### Point defects in crystals that contain indium compared by maximum gap near the Fermi level, change in volume per atom and distance to the site's neighbours

Below are the maximum gap near the Fermi level, change in volume per atom and distance to the site's neighbours of 8 point defects in crystals that contain indium. All values come from PBEsol calculations run in VASP.

| crystal | crystal structure | defect | max. gap near the Fermi level (eV) | change in volume (%) | mean distance to neighbours (Å) |
|---|---|---|---|---|---|
| AlInAs2 | R3m | 12.5% Cd | 0.28 | -0.44 | 2.5918 |
| Sc3InN4 | Pm-3m | 3.12% C | 0.40 | 0.27 | 2.2757 |
| AlIn2N3 | Cm | 25% Si | 0.41 | -0.23 | 1.8247 |
| InP | zinc blende | Hg-doped, cell of 32 atoms | 0.47 | -0.28 | 2.5287 |
| YSc2InN4 | R3m | 25% Mg, −2.4% biaxial strain in the (0001) plane | 0.52 | 0.02 | 2.2721 |
| Ga5InAs3P3 | Cm | 16.7% S | 0.57 | 1.10 | 2.4796 |
| In2O3 | R-3c | W-doped, cell of 30 atoms | 0.75 | 2.11 | 1.9801 |
| YScInN3 | P-3m1 | C-doped, cell of 36 atoms | 0.88 | 0.58 | 2.3054 |

As a rule of thumb for this table, the larger the maximum gap near the Fermi level, the larger the change in volume per atom, although the trend is not strict. For Hg-doped InP against Sc3InN4 with 3.12% C it works the other way: the larger maximum gap near the Fermi level belongs to Hg-doped InP (0.47 eV against 0.40 eV), but the change in volume per atom of Hg-doped InP is smaller (-0.28 % against 0.27 %). For the maximum gap near the Fermi level, the range runs from 0.28 eV for AlInAs2 with 12.5% Cd up to 0.88 eV for C-doped YScInN3.